We calculate maximum atomic spin moment and density for 7 crystals of four elements with PBEsol, running the unnamed code, and list the results below.

| crystal | max. spin moment of an atom (μB) | density (g/cm³) |
|---|---|---|
| Sr3ZrRuO7 (I4mm) | 1.029 | 5.684 |
| GaCoCuRu (P4mm) | 1.105 | 10.041 |
| Sr2GaOsO6 (Fm-3m) | 1.182 | 7.418 |
| Fe4TeSO12 (Cmmm) | 2.396 | 5.660 |
| SrMn2BiO6 (I4mm) | 2.757 | 7.329 |
| MnCu2SnS4 (I-42m) | 3.769 | 4.550 |
| NaMnPO4 (Pnma) | 4.061 | 3.481 |

We see a general tendency for a higher density to go with a smaller maximum atomic spin moment. Sr2GaOsO6 and Sr3ZrRuO7 do not fit the tendency. With the higher density (7.418 g/cm³ against 5.684 g/cm³), Sr2GaOsO6 still has the larger maximum atomic spin moment (1.182 μB against 1.029 μB). The density hardly separates Sr3ZrRuO7 (5.684 g/cm³) from Fe4TeSO12 (5.660 g/cm³). The maximum atomic spin moment does, with 1.029 μB against 2.396 μB. For the maximum atomic spin moment, NaMnPO4 leads the table with 4.061 μB, and Sr3ZrRuO7 comes last with 1.029 μB. Averaged over the 3 crystals that contain manganese, the maximum atomic spin moment is 3.529 μB, against 1.428 μB for the rest.